## Crystals that contain gallium, calculated elastic constant C44, Young's modulus and elastic constant C11

For 11 crystals that contain gallium, the elastic constant C44, Young's modulus and elastic constant C11 were computed at the MACE-MPA-0 level in MACE 0.3.16 and are listed here.

| crystal | structure | C44 (GPa) | Young's modulus (GPa) | C11 (GPa) |
|---|---|---|---|---|
| Ga3In5N8 | P-4 | 85.05 | 153 | 177.6 |
| MgAlGaSe4 | R3m | 10.40 | 42 | 68.2 |
| Zn2Ga3InO8 | R-3m | 61.50 | 181 | 262.3 |
| GaPd5P | P4/mmm | 57.64 | 153 | 209.7 |
| Ga3In5Au4 | P-43m | 15.10 | 39 | 73.8 |
| GaCu2BiO4 | P-3m1 | 18.29 | 60 | 111.9 |
| GaIn2Sb3 | P-3m1 | 32.63 | 49 | 70.9 |
| Al3GaIn4P8 | P3m1 | 32.68 | 94 | 131.5 |
| GaIn2Sb2As | P3m1 | 18.04 | 54 | 79.6 |
| Al4Ga2As5P | P3m1 | 28.41 | 90 | 128.4 |
| Ga2In2Sb3P | R3m | 18.44 | 55 | 80.3 |

The Young's modulus was highest for Zn2Ga3InO8 (181 GPa) and lowest for Ga3In5Au4 (39 GPa). On the whole, the elastic constant C11 tended to be higher where the Young's modulus was higher. An exception to this was found in MgAlGaSe4 compared with Ga3In5Au4: 42 GPa against 39 GPa for the Young's modulus, which is higher for MgAlGaSe4, but 68.2 GPa against 73.8 GPa for the elastic constant C11, which is lower for MgAlGaSe4.